# Poisson's ratio and bulk modulus of crystals of four elements

Below are the Poisson's ratio and bulk modulus of 17 crystals of four elements. They were calculated with SevenNet-l3i5. The program was SevenNet 0.13.0.

| crystal | Poisson's ratio | bulk modulus (GPa) |
|---|---|---|
| CsRbGeF6 (P3m1) | 0.258 | 13.0 |
| AlGaI6O18 (P3) | 0.253 | 27.2 |
| ZrCrAgTe4 (P2/m) | 0.351 | 33.0 |
| In2Ag2S3O (Pm) | 0.296 | 34.9 |
| Si2CSO (Cc) | 0.197 | 55.0 |
| Mg2SiSnO6 (Cc) | 0.230 | 70.1 |
| GaCuSO (P3m1) | 0.385 | 71.1 |
| Na3Co3GeO8 (P2/m) | 0.324 | 109.8 |
| LuYAl2O6 (P2_1/c) | 0.299 | 133.1 |
| Al2TlCuO4 (P-6m2) | 0.323 | 143.6 |
| Sc2AsPO8 (I-4m2) | 0.299 | 147.8 |
| AlInCu2O4 (P2/m) | 0.343 | 150.0 |
| Sr2RuSnO6 (P4/mmm) | 0.300 | 152.6 |
| Gd4LuSc3O12 (P-1) | 0.299 | 154.9 |
| BaHf2SnO6 (P4/mmm) | 0.290 | 160.6 |
| Zr2GeSnO8 (Immm) | 0.303 | 190.6 |
| Ti2WMoC4 (C2/m) | 0.289 | 282.0 |

The bulk modulus ranges from 13.0 GPa for CsRbGeF6 to 282.0 GPa for Ti2WMoC4. Knowing the bulk modulus of a crystal here says little about its Poisson's ratio. The bulk modulus is almost equal for Mg2SiSnO6 (70.1 GPa) and GaCuSO (71.1 GPa). The Poisson's ratio is not. It is 0.230 for Mg2SiSnO6 and 0.385 for GaCuSO.